# Point defects in crystals that contain chlorine and their calculated maximum atomic spin moment and gap between filled and empty levels

Let's start with the table. It holds the maximum atomic spin moment and gap between filled and empty levels of 10 point defects in crystals that contain chlorine, all computed with PBEsol in GPAW 26.7.0.

\begin{tabular}{lrrrr}
\hline
crystal & crystal structure & defect & max. spin moment of an atom (μB) & gap between filled and empty levels (eV) \\
\hline
Ba2CuClO2 & R-3m & Cu vacancy, cell of 23 atoms & 0.153 & 0.0 \\
K4NaCl5 & I4/m & K vacancy, cell of 29 atoms & 0.074 & 0.0 \\
Na4MnFeCl8 & P2/m & 12.5\% Pb & 4.266 & 0.0 \\
CsRbCl2 & P4/mmm & Se-doped, cell of 32 atoms & 0.348 & 0.0 \\
Na3Li3I2Cl4 & P2/m & Cl vacancy (site 1 of 2), cell of 23 atoms & 0.024 & 0.1 \\
Ca2AsCl & P3m1 & Ca vacancy (4-fold site), +1.5\% biaxial strain in the (0001) plane, cell of 35 atoms & 0.176 & 0.1 \\
Ca2Br3Cl & Pm & Cu-doped, cell of 24 atoms & 0.459 & 0.2 \\
LiCl & Immm & Cd-doped, +1.5\% biaxial strain in the (110) plane, cell of 54 atoms & 0.260 & 0.2 \\
K2PdCl4 & P4/mmm & Sb-doped, cell of 28 atoms & 0.296 & 0.4 \\
Ba2BrClF2 & P4mm & F vacancy, cell of 23 atoms & 0.028 & 0.5 \\
\hline
\end{tabular}

The maximum atomic spin moment is largest for Na4MnFeCl8 with 12.5% Pb (4.266 μB) and smallest for the Cl vacancy in Na3Li3I2Cl4 (0.024 μB). If you look for a relation between the maximum atomic spin moment and the gap between filled and empty levels here, you won't find a clear one. If we split the table, the 3 crystals that contain sodium average 1.455 μB in maximum atomic spin moment, and the others average 0.246 μB.